For each of 12 point defects in crystals that contain phosphorus, the table shows the distance to the site's neighbours and change in volume per atom. These figures were computed with PBEsol, using the unnamed code.

| crystal | crystal structure | defect | mean distance to neighbours (Å) | change in volume (%) |
|---|---|---|---|---|
| Ga2AsP | Cm | 12.5% O, +2% biaxial strain in the (010) plane | 2.161 | −1.210 |
| GaIn2AsP2 | Cm | Cd-doped, cell of 36 atoms | 2.543 | −0.290 |
| Ga6Sb3As2P | Cm | Sn-doped, cell of 24 atoms | 2.597 | −0.147 |
| HfCu2P2 | P-3m1 | Sc-doped, cell of 30 atoms | 2.645 | 0.131 |
| AlP | zinc blende | Cl-doped, cell of 54 atoms | 2.639 | 0.155 |
| KInP2S7 | C2 | Si-doped, cell of 33 atoms | 2.136 | 0.313 |
| MoP | WC type | Nb-doped, cell of 36 atoms | 2.465 | 0.515 |
| Ga7InP8 | I-4m2 | As-doped, cell of 32 atoms | 2.442 | 0.735 |
| ZnSnP2 | I-42d | Y-doped, cell of 32 atoms | 2.662 | 1.084 |
| InP | zinc blende | Er-doped, cell of 32 atoms | 2.674 | 1.233 |
| WP2 | Cmc2_1 | Te-doped, cell of 36 atoms | 2.391 | 1.921 |
| ZnSiP2 | I-42d | Sb-doped, cell of 32 atoms | 2.546 | 2.479 |

Knowing the change in volume per atom of a crystal here says little about its distance to the site's neighbours. Of the crystals listed, 3 contain arsenic. Their mean change in volume per atom is −0.549 %, while the remaining crystals average 0.952 %. Sb-doped ZnSiP2 has the largest change in volume per atom in the table, 2.479 %. The smallest change in volume per atom belongs to Ga2AsP with 12.5% O, at −1.210 %.